For this exercise we took 10 crystals that contain gallium and calculated their minimum direct gaps with LDA, using VASP. The results are in the table. The structures used here came from an earlier relaxation with PBE+D3(BJ). The column with the mean atomic mass was taken from the formulas, not from the calculations.

| crystal | structure | mean atomic mass (u) | minimum direct gap (eV) |
|---|---|---|---|
| Ga2TeSe | P-3m1 | 87 | 0.2 |
| GaSe | R3m | 74 | 0.6 |
| GaSe | P6_3/mmc | 74 | 0.6 |
| Ga8Se7S | Cm | 71 | 0.7 |
| Ga4Se3S | P3m1 | 68 | 0.7 |
| Al2GaInTeSe3 | Cm | 75 | 1.0 |
| Ga2SeS | P-3m1 | 63 | 1.0 |
| GaAuCl4 | C2/m | 68 | 1.1 |
| GaS | P6_3mc | 51 | 1.4 |
| GaAgCl4 | C2/m | 53 | 1.8 |

As a rule, a higher mean atomic mass went along with a smaller minimum direct gap in this table. The rule was a tendency, and it had exceptions. The trend breaks for Al2GaInTeSe3 and Ga8Se7S. Although the mean atomic mass of Al2GaInTeSe3 is higher (75 u, compared with 71 u for Ga8Se7S), the minimum direct gap of Al2GaInTeSe3 is larger (1.0 eV, compared with 0.7 eV). The largest minimum direct gap in the table belonged to GaAgCl4, with 1.8 eV, and the smallest to Ga2TeSe, with 0.2 eV.